Computed densities of states near the Fermi level of crystals of space group Cmmm

For 11 crystals of space group Cmmm, the table gives the densities of states near the Fermi level that FLEUR yields at the PBE level. We take the crystal structures as relaxed with PBEsol and do not relax them again. The column for mean atomic mass follows directly from each formula and involves no calculation of the crystal.

```
crystal,mean atomic mass (u),DOS within 0.2 eV of the Fermi level (states/eV per atom)
TaW,182.4,0.713
Au3SnSb2,158.9,0.455
NbW,138.4,0.609
VW,117.4,0.863
InAg3,109.6,0.301
WSO,77.3,0.346
ZrHfNi4Si4,61.7,0.539
ZrSi,59.7,0.463
Al3CoRu2,57.0,0.736
Mn2InB2,49.3,0.687
MgMn2B2,31.2,0.619
```

The table places VW at the top in density of states near the Fermi level, with 0.863 states/eV per atom, and InAg3 at the bottom, with 0.301 states/eV per atom. Sorting by the density of states near the Fermi level leaves the mean atomic mass without any clear pattern. The density of states near the Fermi level in the series VW 0.863 states/eV per atom, NbW 0.609 states/eV per atom, TaW 0.713 states/eV per atom rises at some steps and falls at others.